For 8 crystals that contain tellurium, the following table gives the minimum direct gaps as calculated with rMGGAC in VASP 6.6.1. The crystal structures had been relaxed beforehand with r2SCAN. The mean atomic mass is not a result of the calculations. It follows directly from the formula.

| crystal | structure | mean atomic mass (u) | minimum direct gap (eV) |
|---|---|---|---|
| Be4Te3O | P-43m | 54.4 | 0.38 |
| Mg4TeSe3 | Pm-3m | 57.7 | 2.27 |
| Ca4TeSe3 | Pm-3m | 65.6 | 2.73 |
| SrMgTe2 | R-3m | 91.8 | 3.45 |
| SrCaTe2 | R-3m | 95.7 | 3.38 |
| Cd2TeS | R3m | 96.1 | 1.09 |
| YAgTe2 | P3m1 | 113.0 | 2.29 |
| SrPbTe2 | R-3m | 137.5 | 2.37 |

Of all the crystals in the table, SrMgTe2 has the largest minimum direct gap at 3.45 eV, while Be4Te3O has the smallest minimum direct gap at 0.38 eV. In this table, the mean atomic mass and the minimum direct gap show no clear relation to each other. The mean atomic mass of SrCaTe2, 95.7 u, is very close to that of Cd2TeS, 96.1 u. Their minimum direct gap is not: 3.38 eV for SrCaTe2 and 1.09 eV for Cd2TeS. The 3 crystals that contain strontium have a mean minimum direct gap of 3.07 eV. The others average 1.75 eV.